We report calculated volume per atom and bulk modulus for 10 crystals that contain indium. Calculations used PBEsol in Quantum ESPRESSO.

\begin{tabular}{lrr}
\hline
crystal & volume per atom (Å³) & bulk modulus (GPa) \\
\hline
LiIn (CsCl type) & 18.564 & 37.60 \\
Na3YIn2S6 (C2/m) & 21.253 & 49.67 \\
Al2InAs2P (I-4m2) & 23.593 & 70.45 \\
In2Ru (Fddd) & 17.918 & 133.94 \\
InAsO4 (I4\_1/a) & 10.882 & 155.82 \\
GaInN2 (I-42d) & 13.235 & 160.63 \\
ScInO3 (R3c) & 12.103 & 175.90 \\
YSc2InN4 (I-4m2) & 12.334 & 188.10 \\
YSc2InN4 (P2/m) & 12.301 & 190.40 \\
VInFe2 (Heusler) & 12.705 & 215.92 \\
\hline
\end{tabular}

In most cases the bulk modulus is lower where the volume per atom is larger. For VInFe2 and InAsO4 the trend does not hold: VInFe2 has the larger volume per atom (12.705 Å³, 10.882 Å³ for InAsO4), and its bulk modulus of 215.92 GPa is higher than the 155.82 GPa of InAsO4. Al2InAs2P and LiIn also depart from the trend. Al2InAs2P has the larger volume per atom (23.593 Å³ against 18.564 Å³), but its bulk modulus is higher than that of LiIn (70.45 GPa against 37.60 GPa).